# Calculated electron affinity, surface energy relative to the bulk and H2 and minimum direct gap of films that contain silicon

We start with 8 films that contain silicon. Their electron affinity, surface energy relative to the bulk and H2 and minimum direct gap were calculated with PBEsol in GPAW, and the table shows the results.

```
crystal        crystal structure              film  electron affinity (eV)  surface energy against bulk and H2 (J/m²)  minimum direct gap (eV)
Si3Sn(100)                Pmn2_1   6.0 Å, H-capped                   3.432                                      0.207                    1.342
Si3Ge(11-20)                 R3m   9.7 Å, H-capped                   3.654                                      0.220                    0.926
SiGe5(100)                 I-4m2   8.0 Å, H-capped                   3.379                                      0.338                    1.100
Si2Ge3Sn(100)              I-4m2   6.1 Å, H-capped                   3.472                                      0.290                    0.989
Si5Sn(11-20)                P3m1   7.9 Å, H-capped                   3.570                                      0.110                    1.089
SiGe(001)                   C2/m  20.1 Å, H-capped                   3.890                                      0.396                    0.892
SiGe3(100)                 P-4m2   5.9 Å, H-capped                   3.238                                      0.310                    1.371
SiC(110)             zinc blende  15.4 Å, H-capped                   3.499                                     -0.034                    1.574
```

SiGe(001) stands out with the largest electron affinity in the table (3.890 eV), while the smallest electron affinity belongs to SiGe3(100) (3.238 eV). A larger electron affinity and a smaller minimum direct gap tend to go together in these crystals, even if not every crystal fits the pattern. One exception is worth pointing out: SiC(110) has a larger electron affinity than SiGe5(100) (3.499 eV against 3.379 eV), but its minimum direct gap is larger, 1.574 eV compared with 1.100 eV.